Here 11 crystals of three elements are listed with band gap and effective hole mass. These values were calculated in VASP 6.6.1 with PBE. The mean atomic mass is taken from the formula, not from the calculations.

```
crystal           band gap (eV)  hole mass (mₑ)  mean atomic mass (u)
TiRuO3 (R3c)              0.417             0.8                 39.39
Sc2Sn2Te5 (Cm)            0.525             0.2                107.26
AlGa2As3 (Cc)             0.649             0.1                 65.20
ZnPbSe2 (P3m1)            0.747             0.5                107.63
ZnGeP2 (Pna2_1)           0.974             0.2                 49.99
Al4As3P (Cc)              1.470             0.3                 45.46
LuScS3 (R-3c)             1.633             0.4                 63.22
K3GaSe3 (P2_1/c)          2.059             2.0                 60.56
Sc3AlN4 (P-43m)           2.428             2.0                 27.23
LuScO3 (P-3m1)            3.620             0.9                 53.58
La4Y2O9 (C2/m)            3.915             1.7                 58.50
```

The band gap and the effective hole mass tend to rise together in this table. Compare ZnGeP2 with TiRuO3. The band gap of ZnGeP2 is larger: 0.974 eV against 0.417 eV. The effective hole mass of ZnGeP2 is smaller: 0.2 mₑ against 0.8 mₑ.

Band gaps calculated with PBE are usually smaller than measured ones.